Here we look at 14 crystals of space group P3m1. Their volumes per atom were calculated with MACE-MPA-0, using MACE, and are collected in the table. The mean atomic mass is not a result of the calculations. It follows directly from the chemical formula.

| crystal | volume per atom (Å³) | mean atomic mass (u) |
|---|---|---|
| Si3Sn4Pb9 | 35.786 | 151 |
| Al5In2BN8 | 11.343 | 30 |
| MgCd2SeS2 | 26.520 | 65 |
| Ga8Sb3As3P2 | 25.260 | 76 |
| Mg5PbSe6 | 29.096 | 67 |
| Zn2CdCuO4 | 13.277 | 46 |
| SrGaSnH | 21.922 | 69 |
| BaGaSnH | 24.325 | 82 |
| Nb3VSiC3 | 12.038 | 49 |
| Ba2SO | 34.822 | 81 |
| LaLu3O6 | 13.630 | 76 |
| AlIn3Sb4 | 34.499 | 107 |
| AlGa5N6 | 11.520 | 38 |
| NiRu | 12.601 | 80 |

As a rule, the volume per atom and the mean atomic mass rise together here, although the rule need not hold for every pair. A case that runs against it is MgCd2SeS2, whose volume per atom of 26.520 Å³ exceeds the 12.601 Å³ of NiRu, while its mean atomic mass of 65 u is lower than the value for NiRu, 80 u. Another exception is found when we compare Mg5PbSe6 with BaGaSnH. The volume per atom of Mg5PbSe6 is larger, 29.096 Å³ against 24.325 Å³, but its mean atomic mass is lower: 67 u for Mg5PbSe6 and 82 u for BaGaSnH. Looking down the volume per atom column, the largest value belongs to Si3Sn4Pb9 (35.786 Å³) and the smallest to Al5In2BN8 (11.343 Å³).